Minimum direct gap and electron affinity of films that contain arsenic

We calculated minimum direct gap and electron affinity for 13 films that contain arsenic. All values come from PBE calculations carried out in SIESTA 5.4.2. Structural relaxation was carried out in advance with PBEsol, and the values were calculated for those structures.

```
crystal           crystal structure                    film  minimum direct gap (eV)  electron affinity (eV)
Al3SbAs2(11-20)                P3m1                   8.3 Å                      1.2                    4.08
AlInAs2(11-20)                  R3m                   8.3 Å                      1.5                    3.83
Ga3As2P(11-20)                 P3m1                   7.9 Å                      1.5                    3.87
GaAlAs2(11-20)                    –  8 Å, As at the surface                      1.6                    4.00
ZnPtAs2(11-20)                  R3m                   4.0 Å                      0.7                    4.48
AlGaInAs3(11-20)               P3m1                   8.2 Å                      1.4                    3.85
Cd4As2S(11-20)                 P3m1                   4.4 Å                      2.0                    3.25
AlGa3AsP3(11-20)                R3m                   3.9 Å                      2.1                    3.60
RbCd4As3(11-20)                R-3m                   8.9 Å                      0.3                    3.67
Ga3SbAs2(100)                  Imm2                   6.2 Å                      0.7                    4.58
AlAs(10-10)                wurtzite                  13.9 Å                      1.7                    3.68
ZnSiAs2(110)                  I-42d                   4.0 Å                      1.2                    4.20
In3As2P(11-20)                 P3m1                   4.3 Å                      1.9                    3.38
```

The electron affinity ranges from 3.25 eV for Cd4As2S(11-20) to 4.58 eV for Ga3SbAs2(100). As a rule, though not without exceptions, the electron affinity is smaller for crystals whose minimum direct gap is larger. The comparison of GaAlAs2(11-20) with RbCd4As3(11-20) runs against the tendency: the minimum direct gap of GaAlAs2(11-20) is larger (1.6 eV against 0.3 eV), whereas its electron affinity is larger (4.00 eV against 3.67 eV).